## Computed Young's modulus, mean nearest-neighbour distance, bulk modulus and minimum optical phonon frequency for crystals that contain zinc

The table below lists 11 crystals that contain zinc with their Young's modulus, mean nearest-neighbour distance, bulk modulus and minimum optical phonon frequency, all calculated with MACE-MPA-0 in MACE.

| crystal | structure | Young's modulus (GPa) | mean nearest-neighbour distance (Å) | bulk modulus (GPa) | min. optical phonon at Γ (cm⁻¹) |
|---|---|---|---|---|---|
| TiZn2SiO6 | R3 | 268 | 1.8679 | 204.8 | 107.2 |
| Zn3Pt3Si2 | Pmmm | 52 | 2.6556 | 159.8 | -48.0 |
| Mg3ZnO4 | C2/m | 240 | 2.1267 | 153.8 | 141.6 |
| MgZn4CoO6 | P3m1 | 111 | 1.9970 | 128.8 | 52.5 |
| Ca4ZnO5 | I4/mmm | 180 | 2.2711 | 111.0 | -167.3 |
| Mg2ZnPd | P4/mmm | 77 | 2.7920 | 65.8 | 40.5 |
| SrZn2Si2 | Imm2 | 62 | 2.6835 | 57.2 | 68.8 |
| ZnAu2Sn2Pb | R3m | 26 | 2.8217 | 50.3 | 21.8 |
| Zn4Cd2Te3S3 | Cm | 50 | 2.4947 | 45.1 | 30.6 |
| Mg4ZnCdAs4 | Pm | 51 | 2.6510 | 45.1 | 45.0 |
| ZnTl2SiS4 | C2/m | 35 | 2.5053 | 27.4 | 36.6 |

ZnAu2Sn2Pb has the largest mean nearest-neighbour distance in the table at 2.8217 Å, and TiZn2SiO6 the smallest mean nearest-neighbour distance at 1.8679 Å. There is a tendency for the mean nearest-neighbour distance to be smaller where the Young's modulus is higher. Mg2ZnPd and Zn4Cd2Te3S3 go against this: the Young's modulus of Mg2ZnPd is higher (77 GPa against 50 GPa), yet its mean nearest-neighbour distance is larger (2.7920 Å against 2.4947 Å). Negative entries in this table are imaginary frequencies written with a minus sign. Their presence shows that the structure is not stable as given. Keep in mind that these calculations say nothing about whether each crystal can be made. Some of them exist only on paper.